Results for crystals of three elements: minimum direct gaps

We calculated minimum direct gaps for 19 crystals of three elements with G0W0@r2SCAN in VASP 6.6.1, and the results are collected in the table below. The geometries were taken as relaxed with PBEsol, a different method from the one used for these results. Mean atomic mass is listed for reference only. It comes from the formula, not from the calculations.

```
crystal          structure  minimum direct gap (eV)  mean atomic mass (u)
NaHS                Pmc2_1                      5.8                    19
TiSi3O8               Cmmm                      4.2                    22
LiTaSe3                R3c                      1.3                    85
ZrSi5N8                I-4                      4.8                    25
Si5SnN8                I-4                      5.3                    27
ZrSi3O8               Cmmm                      5.3                    25
Ca2MgSe3              Immm                      4.2                    57
SiC2N4               Pn-3m                      6.4                    15
AlBN2                 P3m1                      6.9                    16
Ca2MgS3               Immm                      5.2                    33
ScBN2                 P3m1                      3.1                    21
Si3GeO8               Cmmm                      7.0                    24
HfSi5N8                I-4                      5.0                    31
LaSO                  Cmce                      3.9                    62
Si5GeN8                I-4                      5.6                    23
YIn3C3            P6_3/mmc                      1.0                    67
Cs2PtCl6             Fm-3m                      4.6                    75
CsPbBr3   cubic perovskite                      2.9                   116
Al2BAs3               Imm2                      1.8                    48
```

The largest minimum direct gap in the table belongs to Si3GeO8, at 7.0 eV, and the smallest to YIn3C3, at 1.0 eV. Sorting by mean atomic mass mostly sorts by minimum direct gap in reverse: crystals with a higher mean atomic mass generally show a smaller minimum direct gap. Ca2MgS3 and ScBN2 are a case where it does not hold. Ca2MgS3 has 33 u for mean atomic mass and ScBN2 has 21 u, yet the minimum direct gap of Ca2MgS3 is larger, at 5.2 eV against 3.1 eV. Taking the 8 crystals that contain silicon as one group, their mean minimum direct gap is 5.5 eV, while the rest of the table averages 3.7 eV.